# Table of calculated change in volume per atom, density of states near the Fermi level and distance to the site's neighbours: point defects in crystals that contain tin

The table below lists the change in volume per atom, density of states near the Fermi level and distance to the site's neighbours of 8 point defects in crystals that contain tin. All values were calculated with r2SCAN in VASP.

| crystal | crystal structure | defect | change in volume (%) | DOS within 0.4 eV of the Fermi level (states/eV per atom) | mean distance to neighbours (Å) |
|---|---|---|---|---|---|
| Si5Sn3 | P3m1 | 20% Al | 2.712 | 0.21 | 2.533 |
| Sn | I4/mmm | 12.5% Pb | 2.415 | 0.53 | 3.335 |
| NiCu3Ag2Sn2 | Amm2 | 12.5% Bi | 1.840 | 0.36 | 2.929 |
| Si7Ge3Sn2 | P3m1 | Bi-doped, cell of 36 atoms | 0.714 | 0.18 | 2.658 |
| Zr2SnC | P6_3/mmc | 25% Sc | 0.294 | 0.35 | 2.311 |
| Ge3Sn | P6_3mc | 16.7% Ga | -0.061 | 0.26 | 2.545 |
| CdSnSe2 | P4/mmm | Ga-doped, cell of 32 atoms | -0.066 | 0.17 | 3.027 |
| AuSn | NiAs type | 25% Ti | -5.012 | 0.53 | 2.805 |

The density of states near the Fermi level does not follow the distance to the site's neighbours in any clear way across this set.